The mean nearest-neighbour distance and density of crystals that contain germanium as calculated

I used the unnamed code with r2SCAN+rVV10 to calculate the mean nearest-neighbour distance and density of 17 crystals that contain germanium. The table collects the results. Unlike the other columns, the mean atomic mass comes from the formula, not from the calculations.

| crystal | mean nearest-neighbour distance (Å) | density (g/cm³) | mean atomic mass (u) |
|---|---|---|---|
| CdRe3Ge2 (P6/mmm) | 2.6184 | 12.7 | 136.0 |
| GeBiSbTe4 (R3m) | 2.9925 | 6.8 | 130.5 |
| Ge7SnTe4 (Cm) | 2.5332 | 5.5 | 94.8 |
| Ge2Te (P2_1/m) | 2.5115 | 5.4 | 91.0 |
| Ge3Sn (P3m1) | 2.5140 | 5.5 | 84.1 |
| Si4Ge5Pb2C (P3m1) | 2.3733 | 5.8 | 75.2 |
| Co7PtSiGe7 (Cm) | 2.3161 | 9.1 | 71.5 |
| Cd2Ge2AsP3 (C2) | 2.3966 | 4.9 | 67.2 |
| NiGe (Pnma) | 2.3183 | 8.3 | 65.7 |
| MnNi4Ge3 (Im-3m) | 2.5040 | 8.7 | 63.4 |
| GeSn3O4 (I4mm) | 2.1204 | 6.3 | 61.6 |
| AlNi4Ge3 (Im-3m) | 2.5069 | 8.2 | 60.0 |
| GeO (P4/nmm) | 2.0522 | 5.4 | 44.3 |
| Si4Ge3C (P-43m) | 2.1469 | 4.0 | 42.8 |
| ZnGeN2 (P-6m2) | 1.8622 | 5.4 | 41.5 |
| Al2Ge2O5 (P-3m1) | 2.0489 | 4.8 | 31.0 |
| Si3GeO8 (P3m1) | 1.6088 | 2.2 | 23.7 |

The mean nearest-neighbour distance ranges from 1.6088 Å for Si3GeO8 to 2.9925 Å for GeBiSbTe4. As a rule, the mean atomic mass and the mean nearest-neighbour distance rise together in this table, though not in every case. I note Co7PtSiGe7 and AlNi4Ge3 as one departure from the rule. The mean atomic mass of Co7PtSiGe7 (71.5 u) is higher than that of AlNi4Ge3 (60.0 u), and still its mean nearest-neighbour distance, 2.3161 Å, is smaller than 2.5069 Å.